This table summarises the formation energy and minimum direct gap of 9 crystals of three elements. Each value comes from an r2SCAN calculation run in the unnamed code.

```
crystal           formation energy (eV/atom)  minimum direct gap (eV)
Mg3Zn2O5 (C2/m)                        -2.40                     4.11
SrSnO3 (Cmcm)                          -2.42                     3.14
LaTaO4 (P-4m2)                         -3.15                     3.11
ZnBeTe2 (I-42d)                        -0.51                     2.48
AgBiF4 (Cmmm)                          -2.00                     1.95
ZnPbSe2 (Pmn2_1)                       -0.68                     1.92
SrZn2O3 (Cmmm)                         -1.88                     1.70
Rb2PtC2 (P-3m1)                        -0.21                     1.23
Ga5As4P (Imm2)                         -0.47                     1.20
```

In terms of minimum direct gap, the extremes are Mg3Zn2O5 (4.11 eV) and Ga5As4P (1.20 eV). There is a broad tendency for a higher formation energy to go with a smaller minimum direct gap. Compare Mg3Zn2O5 with LaTaO4: the former has the higher formation energy, at -2.40 eV/atom against -3.15 eV/atom, but its minimum direct gap of 4.11 eV is larger than the 3.11 eV of LaTaO4. A second departure from the trend is found for ZnBeTe2 and SrZn2O3. Although the formation energy of ZnBeTe2 is higher (-0.51 eV/atom compared with -1.88 eV/atom), its minimum direct gap is larger, at 2.48 eV against 1.70 eV for SrZn2O3.